Here we compare density and volume per atom for 15 crystals that contain carbon. The values come from calculations with PBEsol, run in VASP 6.6.1.

| crystal | density (g/cm³) | volume per atom (Å³) |
|---|---|---|
| Si5Ge2SnC2 (R3m) | 4.2 | 17.12 |
| Y3H5C (P-62m) | 4.3 | 12.25 |
| Si6GeSn4C (Pm) | 4.6 | 21.96 |
| SiGe2As4CO2 (P1) | 4.7 | 18.44 |
| Si3Ge2SnC2 (Pmm2) | 4.8 | 16.27 |
| NdCN2F (Cmcm) | 5.5 | 12.31 |
| SiGe5SnC5 (Pm) | 5.7 | 13.89 |
| TaNb2Si3C6 (P3m1) | 6.0 | 12.13 |
| Ge2Sn3PbC2 (R3m) | 7.0 | 21.64 |
| Hf2Ti6CN3 (C2/m) | 7.4 | 13.02 |
| Sn2CO (R-3m) | 7.6 | 14.49 |
| WSiC2 (P3m1) | 8.5 | 11.55 |
| TiTaC2 (P6_3mc) | 8.7 | 12.02 |
| TaNbMoC3 (Imm2) | 10.5 | 10.72 |
| TiTa2CN2 (P-3m1) | 12.1 | 10.30 |

The largest volume per atom belongs to Si6GeSn4C (21.96 Å³). The smallest volume per atom belongs to TiTa2CN2 (10.30 Å³). Volume per atom and density tend to move in opposite directions. Where the volume per atom is larger, the density is mostly lower.

Ge2Sn3PbC2 goes against this. Its volume per atom is larger than that of Y3H5C, 21.64 Å³ against 12.25 Å³. Yet its density is higher: 7.0 g/cm³ against 4.3 g/cm³. Density depends on two things: mean atomic mass and volume per atom. For Ge2Sn3PbC2, the volume per atom is larger than for Y3H5C. Its atoms, however, are heavier on average, 92 u against 32 u. That makes Ge2Sn3PbC2 the denser crystal. Compare Y3H5C with TiTaC2. Their volume per atom values, 12.25 Å³ and 12.02 Å³, nearly match. Their density values, 4.3 g/cm³ and 8.7 g/cm³, clearly do not. Split the table in two. The 6 crystals that contain germanium average 18.22 Å³ in volume per atom, the others 12.09 Å³.